I used the unnamed code with PBEsol to calculate the density and Debye temperature of 16 crystals of three elements. The table collects the results. No calculation was needed for the mean atomic mass, since the formula fixes it.

```
crystal                density (g/cm³)  mean atomic mass (u)  elastic Debye temperature (K)
In3Ru2Pb (Pmna)                   9.78                 125.6                          279.9
TiPt2Mo5 (P-4m2)                 12.49                 114.7                          377.5
NiPt3As8 (R-3)                    9.96                 103.6                          374.6
Hg2SnS3 (P-3m1)                   8.06                 102.7                          199.6
BaPbO2 (R-3m)                     6.65                  94.1                          180.4
TiTaGe2 (Amm2)                    9.64                  93.5                          295.2
Sn5PbS6 (C2/m)                    5.73                  82.8                          273.1
HfSiS (P4/nmm)                    8.16                  79.5                          454.7
YMnGa (P4/nmm)                    6.25                  71.2                          302.2
TaSiC2 (R3m)                      7.97                  58.3                          494.3
LuNbO4 (P2/c)                     7.89                  55.3                          431.4
Lu2Si2O7 (P2_1/m)                 6.40                  47.1                          464.2
TiAlCu (half-Heusler)             4.84                  46.1                          478.6
Ge2SnN4 (P2_1/m)                  5.53                  45.7                          438.7
Sc2Sn2O7 (C2/m)                   4.63                  39.9                          402.3
TiVO4 (I-4m2)                     4.13                  27.1                          507.5
```

In this table the highest Debye temperature belongs to TiVO4, with 507.5 K, and the lowest Debye temperature to BaPbO2, with 180.4 K. Crystals with a higher mean atomic mass mostly have a lower Debye temperature. I note TiPt2Mo5 and Sn5PbS6 as one departure from the rule. The mean atomic mass of TiPt2Mo5 (114.7 u) is higher than that of Sn5PbS6 (82.8 u), and still its Debye temperature, 377.5 K, is higher than 273.1 K. The 3 crystals that contain lead have a mean Debye temperature of 244.5 K, the others one of 401.6 K.